**Calculated values of minimum optical phonon frequency and maximum zone-centre phonon frequency without LO shift for crystals of two elements**

The table below lists the minimum optical phonon frequency and maximum zone-centre phonon frequency without LO shift of 7 crystals of two elements. All values were calculated with optB86b-vdW in VASP 6.6.1.

```
crystal              min. optical phonon at Γ (cm⁻¹)  max. phonon at Γ, no LO shift (cm⁻¹)
BN (R3m)                                         737                                1341.2
WS2 (R3m)                                        293                                 428.2
NbP (I4_1md)                                     180                                 388.4
HfMo2 (cubic Laves)                              140                                 342.8
CoSi2 (fluorite)                                 329                                 334.8
NbTe2 (CdI2 type)                                109                                 256.5
GeS (R3m)                                        111                                 187.8
```

On the whole, the crystals with the higher maximum zone-centre phonon frequency without LO shift are also those with the higher minimum optical phonon frequency. Compare NbP with CoSi2. The maximum zone-centre phonon frequency without LO shift is 388.4 cm⁻¹ for NbP and 334.8 cm⁻¹ for CoSi2. The minimum optical phonon frequency, however, is 180 cm⁻¹ for NbP and 329 cm⁻¹ for CoSi2, so it is lower for NbP. Of all crystals in the table, BN has the highest maximum zone-centre phonon frequency without LO shift, at 1341.2 cm⁻¹. The lowest maximum zone-centre phonon frequency without LO shift belongs to GeS, at 187.8 cm⁻¹.